Here, 12 films that contain indium are listed with their ionisation energy, band gap and electron affinity. Each value was computed with PW91 in SIESTA. A relaxation with PBEsol was done first. The calculations here use the resulting structures.

| crystal | crystal structure | film | ionisation energy (eV) | band gap (eV) | electron affinity (eV) |
|---|---|---|---|---|---|
| In2O3(100) | C2/m | 11.6 Å | 6.402 | 0.767 | 5.635 |
| In2Si2O7(110) | C2/m | 5.2 Å | 7.244 | 2.063 | 5.180 |
| Ga2In2As3P(010) | Cm | 6.2 Å | 5.006 | 0.385 | 4.621 |
| GaIn4Sb5(100) | Imm2 | 6.8 Å | 4.499 | 0.196 | 4.302 |
| AlIn2N3(100) | Cmc2_1 | 5.1 Å | 4.684 | 0.444 | 4.240 |
| InAs(110) | zinc blende | 12.9 Å | 4.842 | 0.675 | 4.167 |
| AlInP2(11-20) | R3m | 4.0 Å | 5.667 | 2.075 | 3.593 |
| Al2GaIn2As5(010) | Cm | 4.1 Å | 5.298 | 1.772 | 3.526 |
| AlIn2P3(100) | I-4m2 | 4.1 Å | 5.360 | 1.845 | 3.515 |
| In2SbP(11-20) | P3m1 | 4.4 Å | 5.152 | 1.645 | 3.507 |
| ScZnInO4(11-20) | R3m | 5.1 Å | 5.294 | 1.831 | 3.463 |
| YSc2InN4(100) | I-4m2 | 4.6 Å | 3.352 | 1.069 | 2.283 |

When the band gap is larger, the ionisation energy is usually higher too. Comparing ScZnInO4(11-20) and In2O3(100) shows an exception. The band gap is larger for ScZnInO4(11-20) (1.831 eV) than for In2O3(100) (0.767 eV). The ionisation energy, however, is lower for ScZnInO4(11-20) (5.294 eV) than for In2O3(100) (6.402 eV). The band gap ranges from 0.196 eV for GaIn4Sb5(100) to 2.075 eV for AlInP2(11-20).